## Density of states near the Fermi level, density and maximum atomic spin moment across a set of crystals that contain platinum

For this report, 13 crystals that contain platinum were studied. Their density of states near the Fermi level, density and maximum atomic spin moment, as calculated with PBE in VASP, are shown in the table.

| crystal | DOS within 0.2 eV of the Fermi level (states/eV per atom) | density (g/cm³) | max. spin moment of an atom (μB) |
|---|---|---|---|
| LaFePtGe2 (I-4m2) | 0.92 | 9.3 | 2.232 |
| GaFe6Pt (P4/mmm) | 0.86 | 10.0 | 2.560 |
| Fe4Pt (I4/mmm) | 0.94 | 10.9 | 2.818 |
| Ni5Pt (Pmmm) | 1.64 | 11.5 | 0.689 |
| Fe2NiPt (P3m1) | 1.02 | 11.7 | 2.780 |
| MnCoNi4Pt2 (Pmm2) | 1.14 | 12.2 | 3.575 |
| GdZn2AgPt2 (Imm2) | 0.42 | 12.3 | 6.804 |
| Ni3Pt2 (I4/mmm) | 1.60 | 14.5 | 0.705 |
| NiPt (P2) | 1.56 | 15.6 | 0.810 |
| CoNi3Pt4 (P4mm) | 1.37 | 15.7 | 1.924 |
| Fe2Pt3 (I4/mmm) | 0.68 | 16.2 | 2.972 |
| FePt9 (P-6m2) | 1.50 | 19.5 | 2.978 |
| FePtIr6 (P4/mmm) | 1.23 | 20.3 | 2.551 |

Crystals with a larger maximum atomic spin moment mostly have a lower density of states near the Fermi level, although this is a tendency and not a strict rule. FePt9 departs from this tendency: its maximum atomic spin moment is larger than that of LaFePtGe2 (2.978 μB against 2.232 μB), yet its density of states near the Fermi level is higher (1.50 states/eV per atom against 0.92 states/eV per atom). The 6 crystals that contain nickel have a mean maximum atomic spin moment of 1.747 μB, while the others have a mean maximum atomic spin moment of 3.274 μB. Although the maximum atomic spin moment of Fe2Pt3 (2.972 μB) is almost equal to that of FePt9 (2.978 μB), the density of states near the Fermi level differs clearly: 0.68 states/eV per atom against 1.50 states/eV per atom. Among these crystals, the maximum atomic spin moment is largest for GdZn2AgPt2 (6.804 μB) and smallest for Ni5Pt (0.689 μB). It should be kept in mind that these calculations cannot tell whether every one of these crystals can be made. Some of them exist only on paper.